The table below lists the calculated surface energy and mean nearest-neighbour distance of 16 films with (001) faces. All values were obtained with EAM in LAMMPS 22 Jul 2025.

```
crystal     crystal structure    film  surface energy (J/m²)  mean nearest-neighbour distance (Å)
ZrAg(001)              P4/nmm   6.5 Å                  2.197                               2.8719
Ta(001)                   bcc   9.8 Å                  2.034                               2.8455
Au(001)                   fcc  12.5 Å                  0.915                               2.8253
WMo(001)               P2_1/m  15.6 Å                  2.491                               2.7052
W3Mo2(001)               C2/m   5.0 Å                  2.559                               2.6962
Pd(001)                   fcc   5.8 Å                  1.359                               2.6883
Ru(001)                   fcc   3.8 Å                  2.894                               2.6831
Pt(001)                   fcc   7.8 Å                  1.652                               2.6784
W(001)                    bcc   4.7 Å                  2.694                               2.6773
CuAu2(001)               C2/c  11.4 Å                  1.282                               2.6529
ZrNi(001)                Cmcm   8.0 Å                  2.030                               2.6237
CuAg(001)              P4/nmm  14.3 Å                  0.944                               2.6048
TaNi2(001)             I4/mmm   7.8 Å                  1.686                               2.5587
Ni(001)                   fcc  13.9 Å                  1.570                               2.4867
CoNi4(001)               C2/m  15.7 Å                  2.073                               2.4710
NiCu(001)                C2/m   4.2 Å                  1.735                               2.4488
```

The data give no clear sign that the surface energy depends on the mean nearest-neighbour distance in this set. The largest mean nearest-neighbour distance in the table belongs to ZrAg(001) (2.8719 Å), and the smallest belongs to NiCu(001) (2.4488 Å). WMo(001) and Pd(001) have nearly the same mean nearest-neighbour distance (2.7052 Å and 2.6883 Å), but their surface energy differs clearly, at 2.491 J/m² and 1.359 J/m².